**Computed density and Debye temperature of crystals that contain tantalum**

The table lists 8 crystals that contain tantalum with their density and Debye temperature. All values were calculated with optB88-vdW in VASP 6.6.1.

```
crystal     structure  density (g/cm³)  elastic Debye temperature (K)
TaNiSi   half-Heusler            9.757                          355.0
TaAlRu2       Heusler           11.528                          452.0
TaMo        CsCl type           13.665                          320.8
Ta3In          P4/mmm           14.391                          277.7
TiTaW2        Heusler           14.994                          261.2
TaNbW2        Heusler           15.694                          294.6
TaW2Mo        Heusler           16.242                          341.5
TaIr3      Cu3Au type           20.692                          417.9
```

The density and the Debye temperature show no clear relation in this table. The density ranges from 9.757 g/cm³ for TaNiSi to 20.692 g/cm³ for TaIr3.